## Point defects in crystals that contain sulfur: substitution energy and distance to the site's neighbours

Below are 8 point defects in crystals that contain sulfur. For each one the table gives the substitution energy and distance to the site's neighbours, as calculated with HSE06+D3(BJ) in the unnamed plane-wave code.

| crystal | crystal structure | defect | substitution energy (eV) | mean distance to neighbours (Å) |
|---|---|---|---|---|
| Hf2TaSnS8 | P3m1 | Sb-doped, cell of 48 atoms | 5.3 | 2.5494 |
| HfS3 | P2_1/m | Sb-doped, cell of 32 atoms | 4.1 | 2.8421 |
| Hf2PtS6 | P-3m1 | As-doped, cell of 36 atoms | 3.3 | 2.6422 |
| SnS2 | P6_3mc | Cd-doped, cell of 54 atoms | 2.8 | 2.5890 |
| NbS3 | P-1 | W-doped, cell of 32 atoms | 2.6 | 2.4882 |
| TiS2 | CdI2 type | Se-doped, cell of 27 atoms | 0.5 | 2.5171 |
| Zn2In2S5 | R3m | Cd-doped, cell of 36 atoms | 0.4 | 2.4902 |
| GeS2 | P4_2/nmc | Sn-doped, cell of 24 atoms | 0.0 | 2.3785 |

At the top end of the distance to the site's neighbours range sits Sb-doped HfS3 with 2.8421 Å, and at the bottom end sits Sn-doped GeS2 with 2.3785 Å. On the whole, substitution energy and distance to the site's neighbours go together here: where the substitution energy is higher, the distance to the site's neighbours is usually larger too. Counterexample: Sb-doped Hf2TaSnS8, substitution energy 5.3 eV, distance to the site's neighbours 2.5494 Å, against As-doped Hf2PtS6, substitution energy 3.3 eV, distance to the site's neighbours 2.6422 Å. The substitution energy is higher for Sb-doped Hf2TaSnS8, the distance to the site's neighbours smaller.

All defects are neutral, and their energies refer to atoms exchanged with the pure elements.